**Crystals that contain hafnium: elastic constant C11, minimum optical phonon frequency and volume per atom**

For 11 crystals that contain hafnium, the table gives the elastic constant C11, minimum optical phonon frequency and volume per atom as calculated with LDA in Quantum ESPRESSO.

```
crystal                C11 (GPa)  min. optical phonon at Γ (cm⁻¹)  volume per atom (Å³)
ZrHfSe4 (P-3m1)              115                            27.06                  23.4
HfBN2Cl (I-4m2)              192                           163.39                  13.0
HfInPd2 (Heusler)            200                            94.68                  16.7
HfPtGe (half-Heusler)        239                           177.10                  18.6
HfO2 (rutile)                293                            98.49                  12.1
HfMnIrGe (F-43m)             374                           173.53                  14.1
Hf2TiC3 (P-3m1)              517                           128.95                  11.2
HfTi2C3 (I4/mmm)             521                           182.98                  10.5
ZrHfN2 (P-6m2)               554                           167.71                  11.4
HfTiN2 (P-6m2)               570                           196.74                  10.1
Hf2TaC3 (P-3m1)              582                           109.84                  11.5
```

Looking at the elastic constant C11 column, the highest value belongs to Hf2TaC3 (582 GPa) and the lowest to ZrHfSe4 (115 GPa). In most cases, a crystal with a higher elastic constant C11 has a smaller volume per atom. The tendency does not hold for Hf2TaC3 and HfTi2C3: Hf2TaC3 has the higher elastic constant C11, 582 GPa against 521 GPa, but a larger volume per atom, 11.5 Å³ against 10.5 Å³. Averaged over the 3 crystals that contain carbon, the elastic constant C11 is 540 GPa, compared with 317 GPa for the rest.